### Crystals that contain vanadium: mean nearest-neighbour distance and formation energy

Data: mean nearest-neighbour distance and formation energy of 17 crystals that contain vanadium, each value calculated in SevenNet with SevenNet-l3i5.

<table>
<tr><th>crystal</th><th>structure</th><th>mean nearest-neighbour distance (Å)</th><th>formation energy (eV/atom)</th></tr>
<tr><td>VPt3</td><td>Cu3Au type</td><td>2.776</td><td>-0.453</td></tr>
<tr><td>VW2Si6</td><td>Fmmm</td><td>2.587</td><td>-0.383</td></tr>
<tr><td>ScVSiGe</td><td>Pmc2_1</td><td>2.543</td><td>-0.447</td></tr>
<tr><td>TiVSi3Ge</td><td>C2</td><td>2.534</td><td>-0.466</td></tr>
<tr><td>V2MnCo</td><td>P4/mmm</td><td>2.489</td><td>-0.215</td></tr>
<tr><td>Ta2VWP4</td><td>P3m1</td><td>2.467</td><td>-0.819</td></tr>
<tr><td>TiV3Pd4Si4</td><td>Pm</td><td>2.444</td><td>-0.591</td></tr>
<tr><td>VCo2NiSi2</td><td>P2_1/m</td><td>2.310</td><td>-0.560</td></tr>
<tr><td>TaVS5</td><td>I4mm</td><td>2.223</td><td>-0.347</td></tr>
<tr><td>Ta3Nb4VN8</td><td>Cm</td><td>2.188</td><td>-1.088</td></tr>
<tr><td>Zr2VN3</td><td>Immm</td><td>2.177</td><td>-1.411</td></tr>
<tr><td>ZrHfVN3</td><td>Imm2</td><td>2.165</td><td>-1.467</td></tr>
<tr><td>TiTaVC3</td><td>P3m1</td><td>2.154</td><td>-0.687</td></tr>
<tr><td>NbVC2</td><td>R-3m</td><td>2.150</td><td>-0.455</td></tr>
<tr><td>VRuCN</td><td>P3m1</td><td>2.032</td><td>-0.172</td></tr>
<tr><td>VSi2C3</td><td>P3m1</td><td>1.882</td><td>-0.101</td></tr>
<tr><td>V3Al3N8</td><td>P-6</td><td>1.797</td><td>-0.898</td></tr>
</table>

- Highest value of formation energy: VSi2C3, -0.101 eV/atom. Lowest value: ZrHfVN3, -1.467 eV/atom.
- The formation energy does not follow the mean nearest-neighbour distance in any evident way in this table.
- For the 5 crystals that contain nitrogen, the formation energy averages -1.007 eV/atom, compared with -0.460 eV/atom for all others.